Here I report calculated c-axis Drude plasma energy and lattice parameter a for 11 crystals of space group P3m1 that contain carbon. All values come from PBE calculations carried out in VASP.

| crystal | c-axis Drude plasma energy (eV) | a (Å) |
|---|---|---|
| Zr2HfCN2 | 6.668 | 3.2671 |
| ZrHf2CN2 | 6.144 | 3.2527 |
| Zr2NbCN2 | 6.003 | 3.2349 |
| ZrNbCN | 4.374 | 3.1466 |
| ZrHf2C2N | 4.308 | 3.2776 |
| Hf2NbC2N | 3.663 | 3.2330 |
| Ti2CrCN2 | 3.508 | 3.0153 |
| TaSi2C3 | 2.850 | 3.1843 |
| NbCrCN | 2.705 | 2.8563 |
| Ta2NbCN2 | 1.389 | 2.9876 |
| MoSi2C3 | 1.256 | 3.1124 |

Crystals with a larger lattice parameter a tend to have a higher c-axis Drude plasma energy as well. An exception: ZrHf2C2N has a larger lattice parameter a than ZrHf2CN2 (3.2776 Å against 3.2527 Å), yet its c-axis Drude plasma energy of 4.308 eV is lower than the 6.144 eV of ZrHf2CN2. ZrHf2C2N shows the largest lattice parameter a in the table, 3.2776 Å, while NbCrCN shows the smallest, 2.8563 Å.